Crystals of space group Cm that contain molybdenum: density of states near the Fermi level and mean nearest-neighbour distance

The table below lists 16 crystals of space group Cm that contain molybdenum with their density of states near the Fermi level and mean nearest-neighbour distance, all calculated with PBE in VASP 6.6.1.

| crystal | DOS within 0.2 eV of the Fermi level (states/eV per atom) | mean nearest-neighbour distance (Å) |
|---|---|---|
| W2MoSi4Ge2 | 0.131 | 2.62 |
| W2MoSi3Ge3 | 0.154 | 2.62 |
| Ta2NbMoC4 | 0.293 | 2.20 |
| Nb2MoSi4Ge2 | 0.310 | 2.67 |
| ZrNb2MoN4 | 0.322 | 2.22 |
| HfNb2MoN4 | 0.326 | 2.19 |
| AlWMo2N4 | 0.377 | 1.94 |
| VMoH | 0.403 | 1.80 |
| Ti2VMoN4 | 0.481 | 2.04 |
| NbMoAs4 | 0.485 | 2.60 |
| TaWMo2P4 | 0.510 | 2.46 |
| W4MoN5 | 0.541 | 2.18 |
| Ta2WMo2 | 0.544 | 2.73 |
| Cr2WMoN4 | 0.634 | 2.07 |
| TiNb2Mo5 | 0.693 | 2.73 |
| CoRu3Mo2 | 1.049 | 2.63 |

The density of states near the Fermi level of W4MoN5 (0.541 states/eV per atom) is close to that of Ta2WMo2 (0.544 states/eV per atom). Their mean nearest-neighbour distance, however, is quite different, 2.18 Å for W4MoN5 and 2.73 Å for Ta2WMo2. If we compare the density of states near the Fermi level with the mean nearest-neighbour distance, no consistent pattern appears for these crystals.